The data cover 14 crystals of space group P4/mmm. Their density of states near the Fermi level and Fermi velocity were computed in VASP 6.6.1 at the r2SCAN level. Atomic positions and cells were relaxed beforehand with PBEsol. No calculation was needed for the mean atomic mass. The formula determines it.

| crystal | mean atomic mass (u) | DOS within 0.2 eV of the Fermi level (states/eV per atom) | mean Fermi velocity (×10⁵ m/s) |
|---|---|---|---|
| InAgPt2 | 153.21 | 0.2 | 6.430 |
| Al2CuIr | 77.43 | 0.3 | 7.325 |
| ZrTaCN | 74.55 | 0.3 | 9.330 |
| Cu3Pt | 96.43 | 0.3 | 8.594 |
| HgSnTeSe | 131.47 | 0.3 | 7.601 |
| In2PN | 68.66 | 0.3 | 4.881 |
| LaMnAu2 | 146.95 | 0.6 | 5.096 |
| In2SbAs | 106.58 | 0.6 | 7.759 |
| Fe3Ni | 56.56 | 0.6 | 3.764 |
| Ca2CoAg | 61.74 | 0.7 | 2.674 |
| VIr | 121.58 | 1.0 | 4.704 |
| TiCuRu2 | 78.39 | 1.1 | 3.517 |
| Zr2NiPd | 86.89 | 1.1 | 3.693 |
| Co2RhRu | 80.46 | 1.3 | 3.180 |

Among these crystals, the Fermi velocity is highest for ZrTaCN (9.330 ×10⁵ m/s). It is lowest for Ca2CoAg (2.674 ×10⁵ m/s). A higher density of states near the Fermi level tends to go with a lower Fermi velocity. The rule does not hold for every pair. Against the trend, the Fermi velocity of In2SbAs is higher than that of In2PN, at 7.759 ×10⁵ m/s against 4.881 ×10⁵ m/s. This holds although the density of states near the Fermi level of In2SbAs is higher, at 0.6 states/eV per atom against 0.3 states/eV per atom.